## Estimated Vickers hardness and bulk modulus in a set of crystals of space group Amm2

Using GPAW with r2SCAN, we calculated the estimated Vickers hardness and bulk modulus for 7 crystals of space group Amm2. The table shows what came out.

```
crystal	estimated Vickers hardness (GPa)	bulk modulus (GPa)
AlB3Sb4	9.31	83.62
Al2Ga2AsP3	7.76	86.33
Ga2In2AsP3	6.24	74.81
SiGe7	6.20	68.15
AlB3As4	13.18	112.63
Si3Ge5	6.96	74.08
Si5Ge2Sn	8.55	81.81
```

Of the crystals in the table, AlB3As4 has the highest estimated Vickers hardness, at 13.18 GPa, and SiGe7 has the lowest estimated Vickers hardness, at 6.20 GPa. Crystals with a higher bulk modulus mostly have a higher estimated Vickers hardness as well. Al2Ga2AsP3 and AlB3Sb4 go against this. Although Al2Ga2AsP3 has the higher bulk modulus of the two, 86.33 GPa against 83.62 GPa, its estimated Vickers hardness is lower, 7.76 GPa against 9.31 GPa. The 3 crystals that contain aluminium have a mean estimated Vickers hardness of 10.08 GPa, the others one of 6.99 GPa.